### Calculated density, formation energy and volume per atom of crystals of space group Cmmm that contain nitrogen

This table gives density, formation energy and volume per atom for 7 crystals of space group Cmmm that contain nitrogen. Calculations done in UPET at the PET-OMat-S level. Mean atomic mass is not a calculated result. It follows from the formula.

```
crystal   density (g/cm³)  mean atomic mass (u)  formation energy (eV/atom)  volume per atom (Å³)
Mn2Hg2N             9.517                 105.0                        0.57                 18.32
HfSiN               8.761                  73.5                       -0.38                 13.94
Cd2Co2N             8.514                  71.3                        0.34                 13.91
Zr2HfN3             9.317                  67.2                       -1.81                 11.97
Zr3HfN4             8.776                  63.5                       -1.82                 12.02
YSc2InN4            5.698                  43.7                       -1.31                 12.74
YScAl2N4            4.531                  30.5                       -1.25                 11.17
```

- For volume per atom, Mn2Hg2N is at the top with 18.32 Å³ and YScAl2N4 at the bottom with 11.17 Å³.
- Volume per atom and mean atomic mass tend to rise together here. There are exceptions.
- YSc2InN4 and Zr2HfN3 go against this. Volume per atom: 12.74 Å³ for YSc2InN4, 11.97 Å³ for Zr2HfN3. Mean atomic mass: 43.7 u for YSc2InN4, 67.2 u for Zr2HfN3. So YSc2InN4 has the larger volume per atom but the lower mean atomic mass.